For 11 crystals that contain carbon I calculated Poisson's ratio, shear modulus, Debye temperature and elastic constant C33 with PET-OMat-S. The runs were done in UPET, and the results are in the table.

```
crystal,structure,Poisson's ratio,shear modulus (GPa),elastic Debye temperature (K),C33 (GPa)
TiTaC2,P4/mmm,0.228,187.07,653.84,601.20
Hf3VWC5,R3m,0.223,179.91,564.07,475.05
HfWCN,R3m,0.278,152.87,483.08,466.23
HfTiNb2C4,R3m,0.232,168.64,657.40,451.04
Hf2Ti2C3N,R-3m,0.209,170.25,628.90,450.20
Nb2Cr2SiC3,P3m1,0.274,111.33,611.05,328.25
Si4PbC5,I-4,0.183,143.62,746.77,314.16
Mn6Ga2CN,P4/mmm,0.290,76.51,476.86,305.27
Hf4PtSnC4,P3m1,0.392,29.30,220.10,194.42
Si7C,P-4m2,0.234,65.16,652.58,175.51
LuIn3C3,P6_3/mmc,0.239,66.82,374.27,157.42
```

As a rule, elastic constant C33 and shear modulus go up together here: a higher elastic constant C33 mostly comes with a higher shear modulus. The tendency breaks for HfWCN and Hf2Ti2C3N. Although the elastic constant C33 of HfWCN (466.23 GPa) is higher than that of Hf2Ti2C3N (450.20 GPa), the shear modulus of HfWCN (152.87 GPa) is lower than that of Hf2Ti2C3N (170.25 GPa). Another case of this kind concerns Hf4PtSnC4 and LuIn3C3. Of the two, Hf4PtSnC4 has the higher elastic constant C33, 194.42 GPa as opposed to 157.42 GPa, whereas its shear modulus is lower: 29.30 GPa against 66.82 GPa for LuIn3C3. Splitting the table, the 3 crystals that contain titanium average 500.81 GPa in elastic constant C33, against 302.04 GPa for all others.